Distance to the site's neighbours and change in volume per atom of point defects in crystals that contain aluminium

The distance to the site's neighbours and change in volume per atom of 18 point defects in crystals that contain aluminium were calculated with PBEsol in VASP and are tabulated below.

```
crystal,crystal structure,defect,mean distance to neighbours (Å),change in volume (%)
TaAlO4,P2/c,"Mo-doped, cell of 24 atoms",1.976,-0.3
AlGa2In3N6,Cm,8.33% C,2.064,0.8
Sc6AlInC2,P4/mmm,"Ti-doped, cell of 30 atoms",2.123,-1.3
Zn3AlInO6,R3m,4.17% Cl,2.345,3.0
Al4SbAs2N,Pmm2,"Si-doped, cell of 32 atoms",2.381,0.0
AlInCu2O4,C2/m,12.5% Cl,2.530,5.6
AlInAs2,P-3m1,"Be-doped, cell of 36 atoms",2.541,-1.1
Al4Co2NiAg,Pmmm,12.5% Au,2.550,2.5
AlGaPN,P3m1,11.1% Pb,2.565,3.0
AlIn3As4,P-43m,"Cd-doped, cell of 32 atoms",2.610,-0.2
InAlSb2,P3m1,25% Zn,2.619,-3.3
Al2Ga2Sb3As,R3m,16.7% Sn,2.681,0.0
Cr4AlCuSe8,F-43m,12.5% I,2.691,3.8
AlIn2Sb3,Cm,8.33% Ti,2.712,-0.7
AlAg,P3m1,25% Zn,2.804,-1.4
Al4Ni3Pt,Cmmm,"Pb-doped, cell of 32 atoms",2.838,3.2
Al3Ag,C2/m,"In-doped, cell of 36 atoms",2.909,1.4
Al2CoNi4Si3,Amm2,25% Ag,3.045,13.3
```

InAlSb2 with 25% Zn has the smallest change in volume per atom (-3.3 %), and Al2CoNi4Si3 with 25% Ag the largest (13.3 %). Here distance to the site's neighbours gives no clear indication of change in volume per atom. The distance to the site's neighbours of AlInCu2O4 with 12.5% Cl (2.530 Å) is close to that of Be-doped AlInAs2 (2.541 Å), while the change in volume per atom is 5.6 % and -1.1 % respectively.